### Results for crystals of three elements: density of states near the Fermi level, density and volume per atom

The table lists density of states near the Fermi level, density and volume per atom for 9 crystals of three elements, calculated with r2SCAN in VASP.

| crystal | structure | DOS within 0.2 eV of the Fermi level (states/eV per atom) | density (g/cm³) | volume per atom (Å³) |
|---|---|---|---|---|
| Zr2SeC | P6_3/mmc | 0.194 | 6.87 | 16.51 |
| TiWSi2 | Pmc2_1 | 0.659 | 8.36 | 14.29 |
| TiAlPt4 | F-43m | 0.696 | 14.34 | 16.50 |
| GaInSb2 | R-3m | 0.569 | 6.86 | 25.89 |
| La2SbO2 | I4/mmm | 0.168 | 6.23 | 23.02 |
| Sc2AsTe | R-3m | 0.466 | 5.27 | 23.02 |
| RuWN2 | R-3m | 0.622 | 13.01 | 9.99 |
| Al5Ni2Ru3 | P2/m | 0.214 | 7.26 | 12.70 |
| GaHgSe2 | I4/mcm | 0.423 | 7.18 | 24.76 |

TiAlPt4 has the highest density, at 14.34 g/cm³. Sc2AsTe has the lowest, at 5.27 g/cm³. A higher density mostly goes with a smaller volume per atom in this table. TiAlPt4 and Al5Ni2Ru3 do not follow this tendency. TiAlPt4 has the higher density (14.34 g/cm³ against 7.26 g/cm³), but its volume per atom is larger (16.50 Å³ against 12.70 Å³). TiAlPt4 has the larger volume per atom, yet it is the denser of the two. The reason is its heavier atoms: the mean atomic mass is 143 u for TiAlPt4 against 56 u for Al5Ni2Ru3, and density is mean atomic mass divided by volume per atom. Zr2SeC and GaInSb2 have nearly the same density (6.87 g/cm³ and 6.86 g/cm³) but clearly different volumes per atom (16.51 Å³ and 25.89 Å³).